Crystals of space group Cm: minimum optical phonon frequency and bulk modulus

I calculated the minimum optical phonon frequency and bulk modulus for 16 crystals of space group Cm with PET-MAD-S 1.6, using UPET, and put the results in the table below.

```json
[
  {"crystal": "HfMoO5", "min. optical phonon at Γ (cm⁻¹)": -129.2, "bulk modulus (GPa)": 110.39},
  {"crystal": "BaMgI2F2", "min. optical phonon at Γ (cm⁻¹)": 35.0, "bulk modulus (GPa)": 28.41},
  {"crystal": "Mg10TeSe8S", "min. optical phonon at Γ (cm⁻¹)": 46.1, "bulk modulus (GPa)": 46.75},
  {"crystal": "In8AsP7", "min. optical phonon at Γ (cm⁻¹)": 51.0, "bulk modulus (GPa)": 63.44},
  {"crystal": "AlGa3Sb2As2", "min. optical phonon at Γ (cm⁻¹)": 54.4, "bulk modulus (GPa)": 55.63},
  {"crystal": "Al2GaBSb4", "min. optical phonon at Γ (cm⁻¹)": 55.4, "bulk modulus (GPa)": 60.11},
  {"crystal": "Ga5InP6", "min. optical phonon at Γ (cm⁻¹)": 65.3, "bulk modulus (GPa)": 76.62},
  {"crystal": "ZrHf", "min. optical phonon at Γ (cm⁻¹)": 69.6, "bulk modulus (GPa)": 85.36},
  {"crystal": "Si3Ge7", "min. optical phonon at Γ (cm⁻¹)": 74.6, "bulk modulus (GPa)": 70.96},
  {"crystal": "Al5As4P", "min. optical phonon at Γ (cm⁻¹)": 90.1, "bulk modulus (GPa)": 69.97},
  {"crystal": "AlInBP3", "min. optical phonon at Γ (cm⁻¹)": 104.4, "bulk modulus (GPa)": 91.79},
  {"crystal": "YSc3Al2N6", "min. optical phonon at Γ (cm⁻¹)": 105.7, "bulk modulus (GPa)": 157.91},
  {"crystal": "YAlGa2N4", "min. optical phonon at Γ (cm⁻¹)": 117.5, "bulk modulus (GPa)": 161.02},
  {"crystal": "Si3PbC4", "min. optical phonon at Γ (cm⁻¹)": 123.6, "bulk modulus (GPa)": 177.45},
  {"crystal": "Ta2Nb3CN4", "min. optical phonon at Γ (cm⁻¹)": 133.8, "bulk modulus (GPa)": 263.07},
  {"crystal": "Ti3VC2N2", "min. optical phonon at Γ (cm⁻¹)": 187.2, "bulk modulus (GPa)": 268.47}
]
```

Going up in bulk modulus, the minimum optical phonon frequency mostly goes up as well: a higher bulk modulus tends to come with a higher minimum optical phonon frequency. HfMoO5 doesn't fit that tendency. Its bulk modulus is higher than that of Al2GaBSb4 (110.39 GPa against 60.11 GPa), yet its minimum optical phonon frequency is lower (-129.2 cm⁻¹ against 55.4 cm⁻¹). The highest bulk modulus here belongs to Ti3VC2N2, at 268.47 GPa. The lowest bulk modulus belongs to BaMgI2F2, at 28.41 GPa. Negative entries in the phonon table are the usual way of listing imaginary frequencies, so any of them means this form of the structure is not stable.